Calculations with PBE, run in GPAW 26.7.0, gave the density of states near the Fermi level and work function of 8 films that contain tungsten, which are listed in the table. All structures used here had first been relaxed with PBEsol.

| crystal | crystal structure | film | DOS within 0.2 eV of the Fermi level (states/eV per atom) | work function (eV) |
|---|---|---|---|---|
| NbWC2(110) | P4/mmm | 6.6 Å | 0.582 | 4.025 |
| TaWC(11-20) | P3m1 | 9.2 Å | 0.661 | 3.971 |
| TiWSi2(010) | – | 8 Å, W at the surface | 0.684 | 4.268 |
| NbW3Mo(100) | – | 13 Å, Nb at the surface | 0.692 | 3.642 |
| WSiGe(100) | I4mm | 6.5 Å | 0.733 | 4.827 |
| Ta2Nb3WC3(11-20) | – | 9 Å, W at the surface | 0.735 | 3.744 |
| TaW2Mo4(0001) | – | 13 Å, Ta at the surface | 0.789 | 3.625 |
| NbWSi4(001) | I4_1/amd | 4.0 Å | 1.024 | 4.386 |

No clear connection between the work function and the density of states near the Fermi level was found in this set.